This table summarizes calculated values of lattice parameter a, lattice parameter b and formation energy for 11 crystals of space group Pm that contain lead. Each value comes from PBE, as implemented in the unnamed code. Whether all of these crystals can be prepared is not something these calculations can show, and a number of them exist only on paper.

```
crystal       a (Å)  b (Å)  formation energy (eV/atom)
GeSnPb2Cl8    7.957  4.290                       -1.05
Hg5PbS6       7.324  4.285                       -0.18
Mn2Rh2Pb3Sb   5.430  4.275                        0.03
Si2Ge4SnPb    7.286  4.202                        0.16
Ge3PbTe2SeS   6.126  4.159                       -0.22
Si3SnPbC3     5.294  3.243                        0.29
Si6GeSn2PbC6  5.359  3.240                        0.29
FeMoPbP       6.370  3.204                        0.04
Si3Ge2PbC2    5.352  3.096                        0.26
Si4GePbN8     7.870  3.047                       -0.40
Si5PbN8       7.737  3.017                       -0.55
```

Of all entries, GeSnPb2Cl8 shows the largest lattice parameter a and Si3SnPbC3 the smallest. The formation energy and the lattice parameter a broadly move in opposite directions: where the formation energy is higher, the lattice parameter a is usually smaller. Among the departures from this tendency is Si2Ge4SnPb. Its formation energy of 0.16 eV/atom exceeds the 0.03 eV/atom of Mn2Rh2Pb3Sb, whereas its lattice parameter a (7.286 Å) is larger than the 5.430 Å found for Mn2Rh2Pb3Sb. Averaged over the 3 crystals that contain carbon, the lattice parameter a is 5.335 Å, while the remaining crystals average 7.013 Å.